The table collects calculated minimum direct gap and effective hole mass for 10 sheets that contain sulfur. The method was GLLB-SC, and the program GPAW. The geometries were not relaxed with the method used here but beforehand with r2SCAN+D3(BJ).

| crystal | form | minimum direct gap (eV) | hole mass (mₑ) |
|---|---|---|---|
| TiPt2Se4S2 | 2 layers | 0.9 | 0.46 |
| ZrSeS | single layer | 1.8 | 0.27 |
| W2TeS3 | 2 layers | 1.9 | 0.78 |
| W2MoSeS5 | 2 layers | 1.9 | 1.06 |
| Mo2TeS3 | single layer | 2.1 | 2.02 |
| ZrHfS4 | 2 layers | 2.3 | 0.32 |
| ZrS2 | 2 layers | 3.0 | 0.34 |
| HfS2 | single layer | 3.3 | 0.30 |
| ZnPS3 | 2 layers | 4.0 | 0.53 |
| GaS | single layer | 4.4 | 3.51 |

Looking down the column for minimum direct gap, we find the largest value for GaS (4.4 eV) and the smallest for TiPt2Se4S2 (0.9 eV). In this table, minimum direct gap and effective hole mass show no clear relation to each other. Averaged over the 3 crystals that contain selenium, the minimum direct gap is 1.5 eV. Over the remaining crystals it is 3.0 eV.